# Comparison of crystals that contain yttrium by transverse speed of sound, basal-plane Drude plasma energy and entropy at 298 K

We calculated the transverse speed of sound, basal-plane Drude plasma energy and entropy at 298 K for 8 crystals that contain yttrium using PBEsol in VASP, and the results are gathered in the table.

| crystal | structure | transverse speed of sound (km/s) | basal-plane Drude plasma energy (eV) | entropy at 298 K (J/(K·mol of atoms)) |
|---|---|---|---|---|
| YRu2Si2 | I4/mmm | 3.4 | 4.19 | 26.46 |
| YNi2P2 | I4/mmm | 3.8 | 4.01 | 26.50 |
| YZn5 | P6/mmm | 2.9 | 4.77 | 37.36 |
| YGa2 | P6/mmm | 3.1 | 5.16 | 37.34 |
| YP | rock salt | 3.7 | 2.51 | 27.83 |
| YTe | WC type | 2.5 | 3.74 | 41.35 |
| YOs2Si2 | I4/mmm | 2.9 | 4.52 | 28.32 |
| YCo2Si2 | I4/mmm | 4.1 | 3.43 | 23.62 |

The entropy at 298 K spans a range from 23.62 J/(K·mol of atoms) for YCo2Si2 up to 41.35 J/(K·mol of atoms) for YTe, which mark the lowest and highest values in the set. There is a general tendency for a higher entropy at 298 K to go with a lower transverse speed of sound. Do not expect it to hold for every pair. Compare YNi2P2 with YRu2Si2. The entropy at 298 K is 26.50 J/(K·mol of atoms) for YNi2P2 and 26.46 J/(K·mol of atoms) for YRu2Si2, so YNi2P2 has the higher entropy at 298 K. Even so, its transverse speed of sound is higher: 3.8 km/s against 3.4 km/s. For the 3 entries that contain silicon, the entropy at 298 K averages 26.13 J/(K·mol of atoms). For all other entries the average is 34.08 J/(K·mol of atoms).